Table of band gaps for crystals that contain silicon

For 12 crystals that contain silicon I calculated the band gaps with LDA, running the calculations in GPAW. The table lists the results. The structures used here had already been relaxed with HSE06. Note on the mean atomic mass: it is derived from the formula, not from the calculations.

```json
[
  {"crystal": "SiN2 (Pa-3)", "mean atomic mass (u)": 18.7, "band gap (eV)": 5.253},
  {"crystal": "SiO2 (I4_1/amd)", "mean atomic mass (u)": 20.0, "band gap (eV)": 6.152},
  {"crystal": "SiO2 (rutile)", "mean atomic mass (u)": 20.0, "band gap (eV)": 5.415},
  {"crystal": "BaSiF6 (R-3m)", "mean atomic mass (u)": 34.9, "band gap (eV)": 7.339},
  {"crystal": "HfZn2SiO6 (R3)", "mean atomic mass (u)": 43.3, "band gap (eV)": 3.411},
  {"crystal": "SiGe (zinc blende)", "mean atomic mass (u)": 50.4, "band gap (eV)": 0.572},
  {"crystal": "ZnAg2SiS4 (I-4)", "mean atomic mass (u)": 54.7, "band gap (eV)": 1.354},
  {"crystal": "Lu2CdSiO6 (R-3)", "mean atomic mass (u)": 58.6, "band gap (eV)": 3.045},
  {"crystal": "ZnSiSbAs (I2_12_12_1)", "mean atomic mass (u)": 72.5, "band gap (eV)": 0.252},
  {"crystal": "CdCu2SiTe4 (I-4)", "mean atomic mass (u)": 97.2, "band gap (eV)": 0.288},
  {"crystal": "CdCuAgSiTe4 (I-4)", "mean atomic mass (u)": 102.8, "band gap (eV)": 0.150},
  {"crystal": "CuAgHgSiTe4 (I-4)", "mean atomic mass (u)": 113.8, "band gap (eV)": 0.000}
]
```

I find the largest band gap for BaSiF6 (7.339 eV) and the smallest band gap for CuAgHgSiTe4 (0.000 eV). The band gap and the mean atomic mass tend to run against each other: where the band gap is larger, the mean atomic mass is mostly lower. This does not hold for BaSiF6 and SiN2: BaSiF6 has the larger band gap of the two, 7.339 eV against 5.253 eV, and still the higher mean atomic mass, 34.9 u against 18.7 u. Lu2CdSiO6 and SiGe also go against the tendency. Lu2CdSiO6 has the larger band gap (3.045 eV against 0.572 eV), yet its mean atomic mass of 58.6 u is higher than that of SiGe, which is 50.4 u. For the 3 crystals that contain tellurium, the band gap averages 0.146 eV, against 3.644 eV for the remaining ones.

Keep in mind that LDA band gaps tend to be smaller than the measured gaps.